Crystals that contain silicon: volume per atom and density

Here 7 crystals that contain silicon are compared by their volume per atom and density, each value calculated with SCAN as implemented in VASP 6.6.1.

```
crystal            volume per atom (Å³)  density (g/cm³)
Si3Ge2C3 (Fmm2)                    13.3              4.2
Si3GeSn2 (Imm2)                    24.8              4.4
Co3NiSi8 (Pm-3m)                   12.5              5.1
SiSn3 (P3m1)                       31.0              5.1
ScCo2Si2 (I4/mmm)                  13.2              5.5
Ni2IrSi6 (P-3m1)                   13.7              6.5
HfWSi4 (Amm2)                      14.8              8.9
```

Reading down the column, SiSn3 has the largest volume per atom, 31.0 Å³, and Co3NiSi8 the smallest, 12.5 Å³. Within this table, volume per atom and density show no clear relation. The relation we use is simple: density is mean atomic mass divided by volume per atom, and for masses in u and volumes in Å³ the result is multiplied by 1.6605 to give g/cm³.